Calculations with rSCAN in VASP gave the density of states near the Fermi level and lattice parameter c of the 19 crystals of space group P6/mmm shown below.

```
crystal,DOS within 0.2 eV of the Fermi level (states/eV per atom),c (Å)
LaPd5,0.79,4.475
ZrB2,0.10,3.544
YSi2,0.55,3.996
YGa2,0.36,4.135
NbB2,0.33,3.321
LaCu5,0.64,4.077
LaCo5,1.31,3.836
TiB2,0.13,3.224
YC2,0.42,3.641
YP2,0.36,3.745
YB2,0.28,3.857
AlB2,0.12,3.247
FeSn,0.48,4.498
FeSb,0.59,4.464
LiC6,0.15,3.643
TaB2,0.32,3.319
LaPt5,0.69,4.414
VB2,0.38,3.023
BaPt5,0.58,4.322
```

A higher density of states near the Fermi level generally goes with a larger lattice parameter c. The trend does not hold for LaCo5 against FeSn. Although LaCo5 has a higher density of states near the Fermi level, 1.31 states/eV per atom compared with 0.48 states/eV per atom, its lattice parameter c of 3.836 Å is smaller than the 4.498 Å of FeSn. Another case concerns VB2 and LiC6. The density of states near the Fermi level is higher for VB2 (0.38 states/eV per atom versus 0.15 states/eV per atom), and yet the lattice parameter c of VB2 (3.023 Å) is smaller than that of LiC6 (3.643 Å). Averaged over the 4 crystals that contain lanthanum, the density of states near the Fermi level is 0.86 states/eV per atom. The remaining crystals average 0.34 states/eV per atom. LaCo5 shows the highest density of states near the Fermi level of the set, 1.31 states/eV per atom, and ZrB2 the lowest, 0.10 states/eV per atom.